# Calculated band gaps of crystals of space group R32

The table lists the band gaps of 11 crystals of space group R32, as calculated with BLYP in SIESTA. The crystal structures had previously been relaxed with PBEsol. Unlike the other columns, the mean atomic mass is derived directly from the formula rather than calculated.

| crystal | mean atomic mass (u) | band gap (eV) |
|---|---|---|
| CaHfCo2O6 | 43 | 0.34 |
| CrAlWN3 | 51 | 0.21 |
| Co5Pd | 67 | 0.00 |
| AlGaO3 | 29 | 4.03 |
| CaZrAl2O6 | 28 | 3.73 |
| CrWMoN3 | 62 | 0.00 |
| InBiO3 | 74 | 1.82 |
| ScInO3 | 42 | 2.99 |
| AlInO3 | 38 | 2.63 |
| CaZrFe2O6 | 34 | 0.00 |
| CaSc2ZrO6 | 32 | 3.23 |

Averaged over the 8 crystals that contain oxygen, the band gap is 2.35 eV, compared with 0.07 eV for the rest of the table. In most cases, the mean atomic mass is lower where the band gap is larger. One departure is seen for InBiO3, whose band gap of 1.82 eV is larger than the 0.00 eV of CaZrFe2O6, while its mean atomic mass of 74 u is higher than the 34 u of CaZrFe2O6.